**Bulk modulus and volume per atom in crystals of four elements**

This table covers 10 crystals of four elements. It shows bulk modulus and volume per atom. Each value is a PET-OMat-S result from UPET 0.3.1.

| crystal | structure | bulk modulus (GPa) | volume per atom (Å³) |
|---|---|---|---|
| ZnBe2CdTe4 | Cm | 46.6 | 27.4 |
| Hf2NbVN4 | Cm | 233.4 | 11.0 |
| MgPb2Te2Se | P-3m1 | 42.4 | 30.6 |
| NiAgAsBr | R3m | 55.5 | 20.2 |
| YScIn2N4 | P4mm | 163.8 | 13.2 |
| GaIn3Sb3N | Pm | 44.1 | 28.7 |
| Fe4Co5NiRu2 | I4/mmm | 168.8 | 11.6 |
| ScAlSeS2 | P2/m | 54.4 | 22.4 |
| LiNbTeO6 | R3 | 112.3 | 11.9 |
| Cs2SnICl5 | I4mm | 8.0 | 37.4 |

Of all the crystals here, Cs2SnICl5 has the largest volume per atom. Its value is 37.4 Å³. The smallest volume per atom is that of Hf2NbVN4, 11.0 Å³. Crystals with a higher bulk modulus mostly have a smaller volume per atom. The trend is not strict. Take YScIn2N4 and LiNbTeO6. YScIn2N4 has the higher bulk modulus, 163.8 GPa against 112.3 GPa. But its volume per atom is larger, 13.2 Å³ against 11.9 Å³.